## Results of a calculation of volume per atom, band gap and density for crystals of space group Immm

The table below lists the volume per atom, band gap and density of 12 crystals of space group Immm, all of which were calculated with r2SCAN+D3(BJ) in the unnamed code.

| crystal | volume per atom (Å³) | band gap (eV) | density (g/cm³) |
|---|---|---|---|
| Hf3TiO8 | 11.94 | 3.0 | 8.244 |
| TiNb2N3 | 10.20 | 0.0 | 7.478 |
| Y2TaN3O | 13.44 | 0.6 | 7.357 |
| TiGe2 | 15.66 | 0.0 | 6.826 |
| Zr3HfO8 | 12.71 | 4.2 | 6.317 |
| HfTi3O8 | 10.86 | 2.4 | 5.737 |
| Zr3SnO8 | 12.61 | 3.3 | 5.709 |
| Sc2GaN3 | 10.66 | 1.2 | 5.237 |
| Si3SnO8 | 8.79 | 4.7 | 5.210 |
| TiSi2 | 13.65 | 0.0 | 4.220 |
| Mg3RuC4 | 10.94 | 0.0 | 4.213 |
| KNa2Cl3 | 24.54 | 5.8 | 2.159 |

In the present set, the volume per atom varies without any clear dependence on the density. Throughout, density is taken as the mean atomic mass over the volume per atom. When mass is given in u and volume in Å³, a factor of 1.6605 converts this ratio to g/cm³. The volume per atom spans a range from 8.79 Å³ for Si3SnO8 up to 24.54 Å³ for KNa2Cl3.